### Crystals of space group P4/mmm: longitudinal speed of sound, Poisson's ratio, elastic constant C44 and shear modulus

Listed below are the longitudinal speed of sound, Poisson's ratio, elastic constant C44 and shear modulus of 7 crystals of space group P4/mmm. The numbers come from calculations with PBEsol as the method and VASP 6.6.1 as the code.

```
crystal    longitudinal speed of sound (km/s)  Poisson's ratio  C44 (GPa)  shear modulus (GPa)
Rb4HCl3                                  3.11             0.27          5                    8
RbMg4As2P                                4.15             0.25          7                   17
GeSnS2                                   4.87             0.25         24                   39
Nb2CuRu                                  5.41             0.38         75                   54
In2CoNi                                  4.70             0.33         80                   54
Sr2HfTiO6                                7.11             0.25         96                  110
BeNiPt2                                  4.78             0.34        131                   86
```

The shear modulus and the longitudinal speed of sound move mostly in the same direction: a higher shear modulus usually goes with a higher longitudinal speed of sound. The tendency does not hold for In2CoNi compared with GeSnS2. With 54 GPa its shear modulus is higher than the 39 GPa of GeSnS2, while its longitudinal speed of sound of 4.70 km/s is lower than 4.87 km/s. The highest longitudinal speed of sound in this set belongs to Sr2HfTiO6 (7.11 km/s) and the lowest to Rb4HCl3 (3.11 km/s).